Table of band gap, mean nearest-neighbour distance, density and maximum zone-centre phonon frequency without LO shift for crystals that contain tin

For 9 crystals that contain tin I calculated the band gap, mean nearest-neighbour distance, density and maximum zone-centre phonon frequency without LO shift with revPBE+D3(BJ), using CP2K 2026.2, and collected the results below.

```
crystal            band gap (eV)  mean nearest-neighbour distance (Å)  density (g/cm³)  max. phonon at Γ, no LO shift (cm⁻¹)
SrSn2As2 (R-3m)             0.00                                2.849              5.9                                196.68
CuAuSn2 (P-3m1)             0.00                                2.672             10.2                                234.76
SnPbSbP (R3m)               0.42                                2.644              5.6                                356.18
SnPbAsP (R3m)               0.52                                2.591              5.6                                364.98
SnO (P4/nmm)                0.00                                2.263              6.4                                524.25
ZnSnN2 (P3m1)               0.00                                2.045              6.4                                603.56
Mg2GeSnO6 (R3)              3.01                                1.969              5.2                                656.85
Si3Ge2SnC2 (P3m1)           0.00                                2.061              4.6                                734.63
SiGeSn2O8 (P2/m)            1.10                                1.893              6.1                                840.08
```

The maximum zone-centre phonon frequency without LO shift runs from 196.68 cm⁻¹ for SrSn2As2 up to 840.08 cm⁻¹ for SiGeSn2O8. Maximum zone-centre phonon frequency without LO shift and mean nearest-neighbour distance tend to move in opposite directions here. The crystals with a higher maximum zone-centre phonon frequency without LO shift mostly show a smaller mean nearest-neighbour distance. Si3Ge2SnC2 and ZnSnN2 go against this. Si3Ge2SnC2 has the higher maximum zone-centre phonon frequency without LO shift of the two (734.63 cm⁻¹ against 603.56 cm⁻¹), yet its mean nearest-neighbour distance is larger: 2.061 Å against 2.045 Å.